Each row gives one of 10 crystals that contain nitrogen. The columns hold the mean nearest-neighbour distance, formation energy and density of states near the Fermi level, as calculated with r2SCAN+SOC in the unnamed plane-wave code.

```
crystal,mean nearest-neighbour distance (Å),formation energy (eV/atom),DOS within 0.2 eV of the Fermi level (states/eV per atom)
HfTi4N4 (I4/m),2.07,-1.77,0.48
ScTaN2 (P6_3/mmc),2.20,-1.87,0.02
ZrHf2TaN4 (P3m1),2.23,-1.69,0.34
Mo3N (P6_322),2.08,-0.21,0.65
Zr2CN (Pmmn),2.30,-1.56,0.21
Ta2NbVN4 (Pmm2),2.17,-1.29,0.05
TiMoN (Imma),2.04,-0.91,0.58
WMo3N4 (P-3m1),2.16,-0.42,0.34
Ti3C2N (P-3m1),2.13,-1.38,0.22
TaNbN2 (Pmm2),2.22,-1.34,0.03
```

Sorting by density of states near the Fermi level roughly sorts by mean nearest-neighbour distance in the opposite direction. The match is not exact. ZrHf2TaN4 has a higher density of states near the Fermi level than Ta2NbVN4, at 0.34 states/eV per atom against 0.05 states/eV per atom. Yet its mean nearest-neighbour distance is larger, at 2.23 Å against 2.17 Å. Split the table into the 3 crystals that contain molybdenum and the rest. The mean density of states near the Fermi level is 0.52 states/eV per atom for the first group and 0.19 states/eV per atom for the second. The density of states near the Fermi level is highest for Mo3N, with 0.65 states/eV per atom. It is lowest for ScTaN2, with 0.02 states/eV per atom.